# The surface energy and mean nearest-neighbour distance of films that contain cobalt from calculation

Below are the surface energy and mean nearest-neighbour distance of 8 films that contain cobalt, all calculated with PBE using the unnamed code.

| crystal | crystal structure | film | surface energy (J/m²) | mean nearest-neighbour distance (Å) |
|---|---|---|---|---|
| Al6CoIr5(010) | Cmmm | 19.1 Å | 1.774 | 2.537 |
| CoIrSiGe(100) | P2_1 | 4.7 Å | 1.147 | 2.393 |
| Al4CoAg(11-20) | R-3m | 4.1 Å | 1.184 | 2.409 |
| Hf3CoPd2Ge3(010) | Amm2 | 5.9 Å | 1.979 | 2.610 |
| Ti3Co2NiSi3(110) | Amm2 | 5.2 Å | 2.542 | 2.316 |
| CoAgSn2(010) | Pmn2_1 | 13.8 Å | 0.566 | 2.658 |
| CoNiSi2(110) | Pmm2 | 6.6 Å | 1.250 | 2.312 |
| CoAuSe2C2(010) | Pc | 11.3 Å | -0.201 | 1.901 |

Of the crystals in the table, CoAgSn2(010) has the largest mean nearest-neighbour distance, at 2.658 Å, and CoAuSe2C2(010) has the smallest mean nearest-neighbour distance, at 1.901 Å. I see no clear connection between the surface energy and the mean nearest-neighbour distance of these crystals.